### Results for crystals that contain platinum: densities of states near the Fermi level

Using GPAW 26.7.0 at the revPBE level, we calculated the densities of states near the Fermi level of 10 crystals that contain platinum. The table summarizes the results. These calculations start from structures relaxed with PBE. The column of mean atomic mass is derived from the formula alone.

| crystal | mean atomic mass (u) | DOS within 0.2 eV of the Fermi level (states/eV per atom) |
|---|---|---|
| Ni2Pt2Si3Ge (Pm) | 83 | 0.27 |
| PdPtSi2 (Pmc2_1) | 89 | 0.25 |
| PtSi (P2_13) | 112 | 0.25 |
| Ag3Pt (P2/m) | 130 | 0.34 |
| Cd3Pt3SnSb (Pmm2) | 145 | 0.31 |
| Pt2Ge (P6_3/mmc) | 154 | 0.52 |
| KYPt2Bi2 (Pmm2) | 156 | 0.30 |
| AlPtW6 (Pm-3) | 166 | 0.44 |
| PtW3 (P2/m) | 187 | 0.76 |
| HgPtPb4 (I422) | 204 | 0.41 |

A higher mean atomic mass mostly goes with a higher density of states near the Fermi level. KYPt2Bi2 departs from this trend: its mean atomic mass of 156 u exceeds the 130 u of Ag3Pt, yet its density of states near the Fermi level of 0.30 states/eV per atom is lower than the 0.34 states/eV per atom of Ag3Pt. For the 3 crystals that contain silicon, the density of states near the Fermi level averages 0.26 states/eV per atom, compared with 0.44 states/eV per atom for the rest. The mean atomic mass of Pt2Ge, 154 u, is close to that of KYPt2Bi2, 156 u. Their densities of states near the Fermi level, 0.52 states/eV per atom and 0.30 states/eV per atom, are not.